For 13 crystals that contain arsenic, we worked out the minimum direct gaps. The method was PBE0, and the program was VASP 6.6.1. The table shows the values. The relaxation of the structures was done beforehand, with PBEsol. Unlike the other columns, the mean atomic mass is not calculated. It is taken from the formula.

\begin{tabular}{lrrr}
\hline
crystal & structure & mean atomic mass (u) & minimum direct gap (eV) \\
\hline
CaAuAs & P6\_3/mmc & 104 & 0.49 \\
Al2BiAs & P3m1 & 84 & 0.85 \\
Ga4SbAs3 & P3m1 & 78 & 1.01 \\
InAs & wurtzite & 95 & 1.07 \\
Ga3Sb2As & I-4m2 & 88 & 1.29 \\
Al2In5As6P & Imm2 & 79 & 1.53 \\
B2SbAs & P-4m2 & 55 & 2.18 \\
Mg2AsI & P3m1 & 63 & 2.24 \\
NaMgAs & P4/nmm & 41 & 2.44 \\
Al3SbAs2 & Imm2 & 59 & 2.49 \\
Ca6As2Br3Cl3 & Pmmm & 53 & 3.21 \\
Ca6As2Br3Cl3 & P-4m2 & 53 & 3.26 \\
Al6As5P & P3m1 & 47 & 3.54 \\
\hline
\end{tabular}

The minimum direct gap is largest for Al6As5P, at 3.54 eV. It is smallest for CaAuAs, at 0.49 eV. There is a trend in the table. Crystals with a larger minimum direct gap tend to have a lower mean atomic mass. Ca6As2Br3Cl3 (P-4m2) and NaMgAs go against this trend. The minimum direct gap of Ca6As2Br3Cl3 (P-4m2) is larger (3.26 eV against 2.44 eV). But its mean atomic mass is higher (53 u against 41 u).